For 9 films with (11-20) faces we calculated the mean nearest-neighbour distance and surface energy with PBEsol in VASP, and the table collects those values.

| crystal | crystal structure | film | mean nearest-neighbour distance (Å) | surface energy (J/m²) |
|---|---|---|---|---|
| CaAgAs(11-20) | P6_3/mmc | 11.1 Å | 2.70 | 0.97 |
| CdSnSb2(11-20) | P3m1 | 4.6 Å | 2.74 | 0.33 |
| MgZnTe2(11-20) | R3m | 8.8 Å | 2.64 | 0.32 |
| In3Sb2As(11-20) | P-3m1 | 8.2 Å | 2.82 | 0.54 |
| Ge4SnTe2S3(11-20) | R3m | 6.0 Å | 2.49 | 0.39 |
| NaInS2(11-20) | R-3m | 5.7 Å | 2.56 | 0.60 |
| FeNi(11-20) | WC type | 4.9 Å | 2.39 | 2.62 |
| CdAs2O6(11-20) | P-31m | 9.8 Å | 1.84 | 1.15 |
| NbB2(11-20) | P6/mmm | 10.8 Å | 1.98 | 2.96 |

Among these crystals, NbB2(11-20) has the highest surface energy, 2.96 J/m², while MgZnTe2(11-20) has the lowest, 0.32 J/m². Now compare surface energy with mean nearest-neighbour distance: crystals with a higher surface energy mostly have a smaller mean nearest-neighbour distance. Against the trend, CaAgAs(11-20) has a higher surface energy than Ge4SnTe2S3(11-20), 0.97 J/m² against 0.39 J/m², and a mean nearest-neighbour distance that is larger, 2.70 Å against 2.49 Å.